Here we have 17 crystals of space group R3m. Their Poisson's ratio, bulk modulus, volume per atom and longitudinal speed of sound were computed with PBE, using VASP.

```
crystal       Poisson's ratio  bulk modulus (GPa)  volume per atom (Å³)  longitudinal speed of sound (km/s)
Y2ScAlN4                0.263              179.04                12.357                                7.81
ScInN2                  0.341              130.58                15.334                                6.15
Cu3AgSO                 0.424               51.49                17.222                                3.35
AlBSbAs                 0.219               76.57                21.574                                5.66
Al4InP5                 0.265               77.40                21.889                                6.86
Al4InAs2P3              0.262               71.16                22.966                                6.09
Zn2TeS                  0.289               52.52                24.735                                4.22
NaSbSeS                 0.255               39.40                24.830                                4.05
Al2In3As4P              0.272               57.07                26.436                                4.63
GaIn3SbP3               0.272               53.86                27.262                                4.39
Mg2TeS                  0.334               41.72                28.327                                4.52
Al3GaSb3As              0.252               51.33                28.462                                4.62
Al2Ga2Sb3As             0.246               50.04                28.486                                4.44
Ga2In3Sb2As3            0.272               45.74                29.899                                3.85
Zn2Cd2Te3Se             0.313               41.14                31.190                                3.44
BiSb7                   0.249               33.65                32.709                                3.00
HgCdTe2                 0.333               34.71                36.564                                2.84
```

Looking at the bulk modulus, Y2ScAlN4 sits at the top with 179.04 GPa, while BiSb7 is at the bottom with 33.65 GPa. The longitudinal speed of sound and the bulk modulus move in the same direction for most of these crystals, with a higher longitudinal speed of sound generally meaning a higher bulk modulus. The tendency does not hold for Mg2TeS compared with Cu3AgSO. Although the longitudinal speed of sound of Mg2TeS is higher, at 4.52 km/s against 3.35 km/s, its bulk modulus of 41.72 GPa is lower than the 51.49 GPa of Cu3AgSO. GaIn3SbP3 and Al3GaSb3As form one more exception. Although Al3GaSb3As has the higher longitudinal speed of sound (4.62 km/s, compared with 4.39 km/s for GaIn3SbP3), the bulk modulus of Al3GaSb3As is lower, at 51.33 GPa against 53.86 GPa. Compare ScInN2 and Al4InAs2P3: almost equal in longitudinal speed of sound (6.15 km/s against 6.09 km/s), but well apart in bulk modulus (130.58 GPa against 71.16 GPa).